Worked example: band gaps of crystals of space group Pmmm

The table holds calculated band gaps for 9 crystals of space group Pmmm. The method was HSE06@PBE, and the program was GPAW. Before these calculations, the structures had been relaxed with PBE. The mean atomic mass does not come from the calculations. It is found from the formula alone.

| crystal | band gap (eV) | mean atomic mass (u) |
|---|---|---|
| NaZnHCl2 | 3.530 | 32.1 |
| SiGe2SnO8 | 2.970 | 35.0 |
| Rb3NaH4 | 3.314 | 35.4 |
| HfSi2GeO8 | 3.495 | 36.3 |
| SiSn3O8 | 2.581 | 42.7 |
| BaSrZrSnO6 | 4.905 | 53.1 |
| SrHfSnPbO6 | 4.589 | 68.8 |
| CsKPdBr4 | 2.685 | 85.4 |
| CsPbICl2 | 3.413 | 107.6 |

There is no clear connection between the band gap and the mean atomic mass in these data. The band gap ranges from 2.581 eV for SiSn3O8 to 4.905 eV for BaSrZrSnO6. The mean band gap is 3.015 eV for the 3 crystals that contain silicon. For the others it is 3.739 eV.